Each row of the table is one of 14 single layers that contain selenium, with its electron affinity, minimum direct gap and ionisation energy as obtained from PBEsol calculations in GPAW. The crystal structures used here were relaxed beforehand with PBE.

```
crystal        electron affinity (eV)  minimum direct gap (eV)  ionisation energy (eV)
Mo3Se2S4                        4.176                    1.569                    5.74
BiSbSe3                         5.162                    0.848                    5.68
ScBi2SbTe4Se2                   4.372                    1.128                    5.30
BiSbTeSe2                       4.939                    1.112                    5.71
WMoTe2Se2                       3.745                    1.235                    4.98
MoSe2                           3.965                    1.425                    5.39
ZrHfSe2S2                       5.226                    0.754                    5.91
Zr2TeSe3                        5.459                    0.345                    5.72
InGeSbSe4                       4.977                    0.632                    5.44
Bi2Sb2Te3SeS2                   4.697                    0.850                    5.33
Al2SeS2                         3.591                    0.490                    4.08
BiSb3Se6                        5.117                    0.906                    5.63
Bi4Te2Se3S                      4.993                    1.048                    5.69
Hf2TiSeS5                       5.560                    0.387                    5.95
```

The ionisation energy mostly follows the electron affinity, so that a larger electron affinity tends to come with a higher ionisation energy. One exception is BiSb3Se6 compared with Mo3Se2S4: its electron affinity is larger, 5.117 eV against 4.176 eV, but its ionisation energy of 5.63 eV is lower than the 5.74 eV of Mo3Se2S4. The two ends of the ionisation energy column are Hf2TiSeS5, whose value of 5.95 eV is the highest, and Al2SeS2, whose value of 4.08 eV is the lowest.